### Table of ionisation energy, mean nearest-neighbour distance, minimum direct gap and electron affinity for films with (110) faces

This table holds calculated ionisation energy, mean nearest-neighbour distance, minimum direct gap and electron affinity for 8 films with (110) faces. The method was LDA, run in VASP.

| crystal | crystal structure | film | ionisation energy (eV) | mean nearest-neighbour distance (Å) | minimum direct gap (eV) | electron affinity (eV) |
|---|---|---|---|---|---|---|
| MgO(110) | zinc blende | 9.6 Å | 5.85 | 1.91 | 3.2 | 2.9 |
| BaSrTe2(110) | – | 10 Å, Sr at the surface | 4.53 | 3.25 | 1.8 | 3.0 |
| MgZnO2(110) | P4/mmm | 12.6 Å | 4.75 | 2.09 | 2.9 | 3.3 |
| Si2N2O(110) | Cmc2_1 | 4.7 Å | 7.03 | 1.63 | 3.5 | 3.7 |
| ScInN2(110) | P4/mmm | 11.3 Å | 4.08 | 2.21 | 0.7 | 3.9 |
| Ta2O5(110) | Cmmm | 7.3 Å | 6.92 | 1.88 | 3.4 | 4.2 |
| SiO2(110) | rutile | 14.7 Å | 8.17 | 1.73 | 3.8 | 4.3 |
| CdO(110) | – | 14 Å, Cd at the surface | 6.06 | 2.14 | 0.3 | 5.8 |

The mean nearest-neighbour distance ranges from 1.63 Å for Si2N2O(110) to 3.25 Å for BaSrTe2(110). Where the mean nearest-neighbour distance is larger, the minimum direct gap is mostly smaller. BaSrTe2(110) is an exception. Its mean nearest-neighbour distance is larger than that of CdO(110), 3.25 Å against 2.14 Å. Yet its minimum direct gap is larger, 1.8 eV against 0.3 eV.